## Results for films that contain antimony: electron affinity, band gap and surface energy

We calculated electron affinity, band gap and surface energy for 16 films that contain antimony with PBEsol in VASP 6.6.1, and the results are collected in the table below.

```
crystal,crystal structure,film,electron affinity (eV),band gap (eV),surface energy (J/m²)
Al2Ga3Sb5(11-20),R3m,8.7 Å,4.11,0.568,0.571
AlGa2SbAs2(100),Pmn2_1,8.2 Å,4.13,0.814,0.644
CdSb(001),Pbca,8.5 Å,3.84,0.660,0.320
InAlSb2(11-20),R3m,11.2 Å,4.20,0.519,0.515
Li3SbO4(100),I4/mmm,10.4 Å,4.07,1.747,0.678
GaBSb2(11-20),P3m1,7.9 Å,4.25,0.351,0.448
InSb(10-10),wurtzite,12.0 Å,3.99,0.562,0.382
AlIn2Sb3(010),Imm2,20.3 Å,3.96,0.639,0.453
Ga5SbAs4(11-20),R3m,4.1 Å,3.78,1.357,0.508
GaInSbN(11-20),P3m1,3.9 Å,3.59,1.367,0.248
AlInSbAs(11-20),P3m1,13.0 Å,4.15,0.769,0.514
Ca2SbBr(11-20),P-6m2,10.6 Å,3.26,1.191,0.120
GaInSb2(100),Pmn2_1,6.7 Å,4.39,0.519,0.433
Al3Ga2Sb5(100),Imm2,4.4 Å,3.79,1.225,0.519
SrCaCd4Sb4(010),C2/m,4.7 Å,3.26,1.304,0.494
B2SbAs(11-20),R3m,8.9 Å,4.70,0.202,1.370
```

Al2Ga3Sb5(11-20) and Li3SbO4(100) have nearly the same electron affinity (4.11 eV and 4.07 eV), but their values for band gap differ clearly: 0.568 eV against 1.747 eV. In most cases a larger electron affinity goes along with a smaller band gap. Li3SbO4(100) and Ca2SbBr(11-20) are a case where it does not hold. Li3SbO4(100) has 4.07 eV for electron affinity and Ca2SbBr(11-20) has 3.26 eV, yet the band gap of Li3SbO4(100) is larger, at 1.747 eV against 1.191 eV.